Films that contain indium and their calculated work function and density of states near the Fermi level

The table lists the work function and density of states near the Fermi level of 15 films that contain indium. All values were calculated with r2SCAN in VASP 6.6.1. Before these calculations, all structures had been relaxed with PBEsol.

```
crystal             crystal structure                     film  work function (eV)  DOS within 0.2 eV of the Fermi level (states/eV per atom)
Ca2In(010)                       Pnma                   10.6 Å               3.118                                                       0.82
Li2InAg(110)                    F-43m                    4.6 Å               3.449                                                       0.44
Li5In4(11-20)                   P-3m1                    9.4 Å               3.936                                                       0.31
Hf2ZnIn4(100)                       –  10 Å, Zn at the surface               3.946                                                       0.73
In6Sn(100)                       C2/m                   11.2 Å               4.023                                                       0.53
Al4InCo(001)                        –  13 Å, In at the surface               4.038                                                       0.52
Y5In10Au3Te12(001)                  –   9 Å, In at the surface               4.040                                                       0.37
InAgBi(100)                      Imm2                    8.0 Å               4.050                                                       0.34
InAu3BiSb(010)                 P2_1/m                    8.2 Å               4.069                                                       0.31
In2SbN(11-20)                     R3m                    7.8 Å               4.266                                                       0.13
InC(0001)                    P6_3/mmc                   10.0 Å               4.267                                                       0.46
InAg2Sn(010)                   P2_1/m                    7.4 Å               4.289                                                       0.39
In2Ni3Au(100)                    I4mm                    5.8 Å               4.548                                                       0.83
Zn2InCdPt4(110)                     –   8 Å, In at the surface               4.601                                                       0.46
InNi2Sb(100)                   Pmn2_1                    5.7 Å               4.617                                                       0.56
```

- The density of states near the Fermi level and the work function do not appear to be related in any clear way in these data.
- Ca2In(010) and In2Ni3Au(100) have nearly the same density of states near the Fermi level, 0.82 states/eV per atom and 0.83 states/eV per atom. Their work functions differ clearly, at 3.118 eV and 4.548 eV.
- Of the crystals listed, InNi2Sb(100) has the largest work function, at 4.617 eV. The smallest work function belongs to Ca2In(010), at 3.118 eV.